For 8 crystals of the CsCl type, the density and Debye temperature were calculated with AM05 using SIESTA and are given below.

```json
[
  {"crystal": "YAu", "density (g/cm³)": 10.8, "elastic Debye temperature (K)": 231.72},
  {"crystal": "CsI", "density (g/cm³)": 4.5, "elastic Debye temperature (K)": 115.86},
  {"crystal": "CsBr", "density (g/cm³)": 4.4, "elastic Debye temperature (K)": 135.13},
  {"crystal": "CsCl", "density (g/cm³)": 4.0, "elastic Debye temperature (K)": 156.54},
  {"crystal": "AlNi", "density (g/cm³)": 6.1, "elastic Debye temperature (K)": 530.20},
  {"crystal": "SrCd", "density (g/cm³)": 5.3, "elastic Debye temperature (K)": 193.38},
  {"crystal": "SrTl", "density (g/cm³)": 7.3, "elastic Debye temperature (K)": 162.86},
  {"crystal": "AlRh", "density (g/cm³)": 8.2, "elastic Debye temperature (K)": 497.35}
]
```

The density spans from 4.0 g/cm³ for CsCl to 10.8 g/cm³ for YAu. Crystals with a higher Debye temperature tend to have a higher density as well.

The trend does not hold for CsCl and CsI. Although the Debye temperature of CsCl is higher (156.54 K versus 115.86 K), its density, 4.0 g/cm³, is lower than that of CsI, 4.5 g/cm³. The comparison of AlNi with YAu shows the same kind of deviation, as AlNi has a higher Debye temperature, 530.20 K compared with 231.72 K, and nevertheless a lower density, 6.1 g/cm³ compared with 10.8 g/cm³. The density grows steadily as one element descends its group: CsCl 4.0 g/cm³, CsBr 4.4 g/cm³, CsI 4.5 g/cm³. Averaged over the 3 crystals that contain caesium, the density is 4.3 g/cm³. The remaining crystals average 7.5 g/cm³.